### Results for sheets that contain tungsten: mean nearest-neighbour distance and layer spacing

In this table you will find 7 sheets that contain tungsten. I computed their mean nearest-neighbour distance and layer spacing with CHGNet 0.3.0+D3(BJ), running the chgnet package.

```
crystal                        form  mean nearest-neighbour distance (Å)  layer spacing (Å)
ZnWO4                      2 layers                                1.881             6.1012
WMoS4                      2 layers                                2.406             6.1131
WSeS                       2 layers                                2.455             6.2236
W2Se3S                     2 layers                                2.474             6.3523
WMoSe4                     4 layers                                2.534             6.3974
WSe2                       3 layers                                2.540             6.4445
WTeSe    parallel, Te over a hollow                                2.616             6.7113
```

Every crystal holds the same rank in mean nearest-neighbour distance as it does in layer spacing. If we sort the table by layer spacing, ZnWO4 comes at one end with 6.1012 Å and WTeSe at the other with 6.7113 Å. ZnWO4 and WMoS4 have nearly the same layer spacing (6.1012 Å and 6.1131 Å), but their mean nearest-neighbour distance differs clearly: 1.881 Å against 2.406 Å.